The table lists band gap and lattice parameter a for 6 crystals of space group I4_1/a. We compute all values with r2SCAN+D3(BJ)-ATM in the unnamed plane-wave code.

| crystal | band gap (eV) | a (Å) |
|---|---|---|
| Li4AsH | 1.330 | 5.319 |
| GeSnS4 | 1.412 | 5.120 |
| BiVO4 | 2.394 | 5.111 |
| ScVO4 | 2.769 | 4.842 |
| LaNbO4 | 4.671 | 5.396 |
| ThGeO4 | 4.913 | 5.144 |

We find no clear link between the lattice parameter a and the band gap for these crystals. The lattice parameter a is largest for LaNbO4 (5.396 Å) and smallest for ScVO4 (4.842 Å).